### Crystals that contain phosphorus: calculated minimum direct gaps

The table lists the minimum direct gaps of 7 crystals that contain phosphorus, calculated with HSE06 in VASP. Before these calculations, all structures were relaxed with r2SCAN. The column for mean atomic mass is derived from the formula and does not depend on the calculations.

\begin{tabular}{lrrr}
\hline
crystal & structure & minimum direct gap (eV) & mean atomic mass (u) \\
\hline
AlGaPN & Pmc2\_1 & 1.2 & 35.42 \\
Al2GaP3 & Imm2 & 2.7 & 36.10 \\
Al8As5P3 & P2 & 2.1 & 42.71 \\
Ga2PN & Pmc2\_1 & 1.1 & 46.11 \\
Ga5As3P2 & R3m & 1.8 & 63.53 \\
GaIn2AsP2 & P3m1 & 0.8 & 72.71 \\
In5Sb3P2 & Imm2 & 0.4 & 100.13 \\
\hline
\end{tabular}

For the majority of entries, a larger minimum direct gap is accompanied by a lower mean atomic mass. The tendency does not hold for Al8As5P3 relative to AlGaPN: with 2.1 eV against 1.2 eV, Al8As5P3 has the larger minimum direct gap, but its mean atomic mass of 42.71 u is higher than that of AlGaPN, 35.42 u.